**Calculated elastic constant C13, density and Debye temperature for crystals of three elements**

Here are 7 crystals of three elements together with their elastic constant C13, density and Debye temperature. These values are calculated, not measured: the method is SevenNet-l3i5, and the program is SevenNet 0.13.0.

| crystal | structure | C13 (GPa) | density (g/cm³) | elastic Debye temperature (K) |
|---|---|---|---|---|
| TaNb4Mo5 | P4/mmm | 189.9 | 10.058 | 274 |
| Ta2Al3Pt | P6_3/mmc | 148.4 | 11.218 | 290 |
| MgZn2S3 | P3m1 | 41.3 | 3.286 | 333 |
| BaSr2O3 | P-3m1 | 48.0 | 5.238 | 368 |
| Sr2SiO4 | I4/mmm | 95.3 | 5.129 | 535 |
| MnFeNi | P3m1 | 103.2 | 8.959 | 538 |
| Si7SnC8 | P3m1 | 87.0 | 3.816 | 816 |

There is a clear tendency here: where the density is higher, the elastic constant C13 is usually higher too. An exception appears with Ta2Al3Pt and TaNb4Mo5. Although Ta2Al3Pt has the higher density (11.218 g/cm³ against 10.058 g/cm³), its elastic constant C13 of 148.4 GPa is lower than the 189.9 GPa of TaNb4Mo5. Of all the crystals listed, Ta2Al3Pt has the highest density, 11.218 g/cm³, while MgZn2S3 has the lowest, 3.286 g/cm³.